HSE06 calculations performed in Quantum ESPRESSO 7.5 provide the band gaps of the 8 crystals of three elements collected here. All values refer to crystal structures that had been relaxed with PBE+D3(BJ) in an earlier step. No calculation is needed for the mean atomic mass, which follows from the composition given by the formula.

| crystal | structure | mean atomic mass (u) | band gap (eV) |
|---|---|---|---|
| AlBN2 | P-6m2 | 16 | 3.6 |
| Ti2CO2 | I-4m2 | 28 | 1.8 |
| AlPS4 | P-42c | 31 | 3.5 |
| ZrTiS4 | P3m1 | 45 | 1.0 |
| HfTiCl8 | P2 | 51 | 3.7 |
| ZrHfCl8 | P2 | 55 | 4.8 |
| HfTiS4 | P-3m1 | 59 | 0.8 |
| ScAgBr4 | P2/m | 79 | 2.6 |

ZrHfCl8 and HfTiS4 mark the two ends of the band gap range, at 4.8 eV and 0.8 eV respectively. A comparison of the band gap and mean atomic mass columns reveals no consistent trend. Among the entries, 4 crystals contain titanium. Their mean band gap is 1.8 eV, against 3.6 eV for the rest of the table.